### Crystals of space group R3 that contain arsenic: elastic constant C12, lattice parameter c, elastic constant C11 and shear modulus

We calculated the elastic constant C12, lattice parameter c, elastic constant C11 and shear modulus of 6 crystals of space group R3 that contain arsenic with SevenNet-0 in SevenNet, and the results are listed below.

| crystal | C12 (GPa) | c (Å) | C11 (GPa) | shear modulus (GPa) |
|---|---|---|---|---|
| In3AsO6 | 122 | 14.57 | 169.8 | 24 |
| Ga5InAs6 | 40 | 20.26 | 86.1 | 24 |
| Li2NbAsO6 | 92 | 14.36 | 193.0 | 26 |
| In6AsP5 | 40 | 20.71 | 95.2 | 27 |
| Ga6AsP5 | 53 | 19.25 | 113.0 | 31 |
| Al6AsP5 | 67 | 19.20 | 132.3 | 33 |

Looking down the lattice parameter c column, the largest value belongs to In6AsP5 (20.71 Å) and the smallest to Li2NbAsO6 (14.36 Å). As a rule of thumb, the elastic constant C11 tends to be lower where the lattice parameter c is larger. There are exceptions. Not every crystal fits, though. In6AsP5 has a larger lattice parameter c than Ga5InAs6 (20.71 Å against 20.26 Å), yet a higher elastic constant C11 (95.2 GPa against 86.1 GPa). The series Al6AsP5 19.20 Å, Ga6AsP5 19.25 Å, In6AsP5 20.71 Å changes only one element, each time to the next one down the group, and the lattice parameter c goes up every time. The mean lattice parameter c is 19.72 Å among the 3 crystals that contain phosphorus, compared with 16.40 Å among the rest.